For 13 point defects in crystals that contain tellurium, the change in volume per atom and distance to the site's neighbours were calculated with LDA, using Quantum ESPRESSO. The values are collected below.

```
crystal,crystal structure,defect,change in volume (%),mean distance to neighbours (Å)
Sb2TeSe2,R3m,"25% I, −1% biaxial strain in the (0001) plane",1.31,3.100
MoTe2,P6_3/mmc,25% In,3.99,3.062
ZnCd5Te6,P3m1,20% Sb,-0.61,3.052
MgCdTe2,P4/mmm,"In-doped, cell of 32 atoms",0.47,2.951
Hg6TeSe3S2,P3m1,"Br-doped, cell of 48 atoms",1.45,2.916
HgCdTe2,R3m,25% In,2.10,2.837
CdHg2Te3,C222,"In-doped, cell of 24 atoms",1.14,2.827
Cd5Te4S,R3m,25% Sb,-1.28,2.758
Cd2TeSe,P3m1,"Sb-doped, cell of 36 atoms",-0.34,2.700
HgPbTeS,R3m,"Zn-doped, cell of 32 atoms",-1.42,2.618
Cd3HgTe2Se2,Pmm2,"25% As, −1% biaxial strain in the (001) plane",-2.04,2.558
GaInTeSe,P-6m2,25% Si,-0.53,2.542
Ga3InTe4,P3m1,25% P,-8.64,2.367
```

Crystals with a larger change in volume per atom mostly have a larger distance to the site's neighbours as well, though not in every case. Compare In-doped CdHg2Te3 and ZnCd5Te6 with 20% Sb: the change in volume per atom is 1.14 % for In-doped CdHg2Te3 and −0.61 % for ZnCd5Te6 with 20% Sb, while the distance to the site's neighbours is 2.827 Å and 3.052 Å. So here the larger change in volume per atom goes with the smaller distance to the site's neighbours.

The tendency also breaks for HgCdTe2 with 25% In and Sb2TeSe2 with 25% I. The change in volume per atom is larger for HgCdTe2 with 25% In (2.10 %) than for Sb2TeSe2 with 25% I (1.31 %), yet the distance to the site's neighbours is smaller for HgCdTe2 with 25% In (2.837 Å) than for Sb2TeSe2 with 25% I (3.100 Å). No crystal here has a change in volume per atom above that of MoTe2 with 25% In, which is 3.99 %, and none has one below that of Ga3InTe4 with 25% P, which is −8.64 %.